This table contains 11 point defects in crystals that contain fluorine. Their gap between filled and empty levels and maximum atomic spin moment were computed with r2SCAN in GPAW.

| crystal | crystal structure | defect | gap between filled and empty levels (eV) | max. spin moment of an atom (μB) |
|---|---|---|---|---|
| BeF2 | P3_121 | S-doped, cell of 27 atoms | 1.62 | 0.5 |
| Y2PF3 | Cmmm | Si-doped, cell of 24 atoms | 0.99 | 0.2 |
| K2MgZnF6 | Fm-3m | 25% Tl | 0.53 | 0.3 |
| MnF2 | P4_2/mnm | Ga-doped, cell of 24 atoms | 0.17 | 4.5 |
| NaBiF6 | Fm-3m | Bi vacancy, cell of 31 atoms | 0.08 | 0.7 |
| Cs2InAgF6 | Fm-3m | 8.33% O | 0.03 | 0.4 |
| Cs2SiF6 | Fm-3m | B-doped, cell of 36 atoms | 0.00 | 0.1 |
| Rb2NaFeF6 | Fm-3m | Ba-doped, cell of 40 atoms | 0.00 | 4.1 |
| GaInF6 | R-3 | Cd-doped, cell of 32 atoms | 0.00 | 0.2 |
| CaMgF4 | P4/mmm | Ag-doped, cell of 24 atoms | 0.00 | 0.6 |
| GaF3 | R-3c | Hg-doped, cell of 32 atoms | 0.00 | 0.3 |

The maximum atomic spin moment shows no clear dependence on the gap between filled and empty levels among these crystals.